Crystals that contain indium, elastic constant C12, elastic constant C11, density and elastic constant C13

The table lists elastic constant C12, elastic constant C11, density and elastic constant C13 for 13 crystals that contain indium, calculated with MACE-MPA-0 in MACE.

```json
[
  {"crystal": "RbCaInP2", "structure": "P-4m2", "C12 (GPa)": 18.2, "C11 (GPa)": 33.21, "density (g/cm³)": 2.92, "C13 (GPa)": 14},
  {"crystal": "GaInBiP", "structure": "P3m1", "C12 (GPa)": 35.5, "C11 (GPa)": 48.55, "density (g/cm³)": 5.85, "C13 (GPa)": 32},
  {"crystal": "InCu4Ag", "structure": "P-6m2", "C12 (GPa)": 207.5, "C11 (GPa)": 66.68, "density (g/cm³)": 8.87, "C13 (GPa)": 43},
  {"crystal": "GaInTe2", "structure": "P4/mmm", "C12 (GPa)": 36.7, "C11 (GPa)": 67.18, "density (g/cm³)": 6.41, "C13 (GPa)": 26},
  {"crystal": "AlIn2Sb3", "structure": "I-4m2", "C12 (GPa)": 19.1, "C11 (GPa)": 75.67, "density (g/cm³)": 5.09, "C13 (GPa)": 36},
  {"crystal": "BaAlInO4", "structure": "R3m", "C12 (GPa)": 89.3, "C11 (GPa)": 118.00, "density (g/cm³)": 5.55, "C13 (GPa)": 93},
  {"crystal": "In4Ni3Cu3Ag2", "structure": "P3m1", "C12 (GPa)": 127.4, "C11 (GPa)": 133.24, "density (g/cm³)": 9.06, "C13 (GPa)": 66},
  {"crystal": "Al2Ga3InP3N3", "structure": "P31m", "C12 (GPa)": 53.1, "C11 (GPa)": 147.04, "density (g/cm³)": 4.44, "C13 (GPa)": 54},
  {"crystal": "In2Fe3Mo3", "structure": "R-3m", "C12 (GPa)": 128.6, "C11 (GPa)": 211.43, "density (g/cm³)": 9.36, "C13 (GPa)": 117},
  {"crystal": "Zn2AlInO5", "structure": "P6_3/mmc", "C12 (GPa)": 116.0, "C11 (GPa)": 219.26, "density (g/cm³)": 5.48, "C13 (GPa)": 112},
  {"crystal": "YInO3", "structure": "R3c", "C12 (GPa)": 132.3, "C11 (GPa)": 244.65, "density (g/cm³)": 5.92, "C13 (GPa)": 97},
  {"crystal": "ScInO3", "structure": "P3m1", "C12 (GPa)": 139.2, "C11 (GPa)": 244.82, "density (g/cm³)": 5.65, "C13 (GPa)": 79},
  {"crystal": "RbHf2InO6", "structure": "P4/mmm", "C12 (GPa)": 74.4, "C11 (GPa)": 249.43, "density (g/cm³)": 7.06, "C13 (GPa)": 46}
]
```

Elastic constant C13 and elastic constant C11 tend to rise together: where elastic constant C13 is higher, elastic constant C11 is mostly higher. One exception: BaAlInO4, with elastic constant C13 93 GPa, has an elastic constant C11 of 118.00 GPa, while RbHf2InO6, with elastic constant C13 46 GPa, has 249.43 GPa. So BaAlInO4 has the higher elastic constant C13 but its elastic constant C11 is lower.